Below you'll find layer spacing, energy above the bulk and work function for 8 sheets that contain titanium. These are calculated values. I used SIESTA with LDA.

\begin{tabular}{lrrrr}
\hline
crystal & form & layer spacing (Å) & energy above the bulk (J/m²) & work function (eV) \\
\hline
TiS2 & 2 layers & 5.480 & 0.4 & 5.943 \\
TiSnSe2S2 & 2 layers & 5.777 & 0.3 & 6.037 \\
TiSnSe4 & 4 layers & 5.843 & 0.3 & 5.979 \\
TiSe2 & 2 layers & 5.869 & 0.4 & 5.623 \\
TiSnSe3S & 3 layers & 5.876 & 0.3 & 5.938 \\
HfTiTe2Se2 & 2 layers & 6.301 & 0.4 & 5.187 \\
ZrTiTe4 & 3 layers & 6.474 & 0.4 & 5.114 \\
TiBrO & 2 layers & 7.719 & 0.3 & 4.810 \\
\hline
\end{tabular}

TiSnSe2S2 has the largest work function, at 6.037 eV. TiBrO has the smallest, at 4.810 eV. Layer spacing and work function tend to go opposite ways. Where the layer spacing is larger, the work function is usually smaller.

TiS2 and TiSnSe2S2 are a counterexample. With 5.777 Å against 5.480 Å, TiSnSe2S2 has the larger layer spacing. But its work function is larger: 6.037 eV, against 5.943 eV for TiS2. I split the table. The 3 crystals that contain tin average 5.985 eV in work function. The remaining ones average 5.335 eV.